The table below lists the formation energy, volume per atom and minimum direct gap of 6 crystals that contain gallium, all calculated with vdW-DF-cx in SIESTA.

| crystal | structure | formation energy (eV/atom) | volume per atom (Å³) | minimum direct gap (eV) |
|---|---|---|---|---|
| GaInO3 | C2/m | -1.7360 | 11.846 | 1.07 |
| GaAl3N4 | P3m1 | -1.4663 | 10.882 | 3.29 |
| GaAsP2S6 | R3 | -0.3775 | 22.002 | 1.07 |
| LaGaO3 | Imma | -2.9307 | 11.915 | 3.47 |
| GaInSe2 | P3m1 | -0.5401 | 27.775 | 0.35 |
| GaIn3Se3S | P3m1 | -0.5549 | 27.498 | 0.33 |

As a rough guide, the crystals whose volume per atom is larger are mostly the ones whose minimum direct gap is smaller. Compare LaGaO3 with GaInO3: the volume per atom is 11.915 Å³ for LaGaO3 and 11.846 Å³ for GaInO3, so LaGaO3 has the larger volume per atom. Even so, its minimum direct gap of 3.47 eV is larger than the 1.07 eV of GaInO3. GaInO3 and LaGaO3 have nearly the same volume per atom (11.846 Å³ and 11.915 Å³), but their minimum direct gap differs clearly: 1.07 eV against 3.47 eV.